## Surface energy and mean nearest-neighbour distance for a set of films with (110) faces

Given below are surface energy and mean nearest-neighbour distance of 11 films with (110) faces, as calculated with MACE-MPA-0 using MACE.

```
crystal       crystal structure    film  surface energy (J/m²)  mean nearest-neighbour distance (Å)
BeCo(110)             CsCl type   7.3 Å                    2.7                               2.2400
TiFe(110)             CsCl type   8.2 Å                    2.4                               2.4957
ZrRu(110)             CsCl type   4.6 Å                    1.8                               2.7051
Mn2ZnAl(110)             P4/mmm   3.8 Å                    1.7                               2.6250
HfSiO4(110)               F-43m  11.7 Å                    1.4                               1.6784
HfTi3(110)               P4/mmm   4.2 Å                    1.4                               2.6686
Zn2NiCu(110)             P4/mmm   7.7 Å                    1.3                               2.4975
Al3Rh(110)               P4/mmm   8.0 Å                    1.3                               2.6094
Y2Si2O7(110)               C2/m  10.7 Å                    1.0                               1.7503
BaO(110)              rock salt  11.7 Å                    0.6                               2.5461
TlPbI3(110)                Cmcm   4.4 Å                    0.2                               3.2106
```

The highest surface energy is found for BeCo(110) (2.7 J/m²), the lowest for TlPbI3(110) (0.2 J/m²). The surface energy and the mean nearest-neighbour distance appear unrelated here.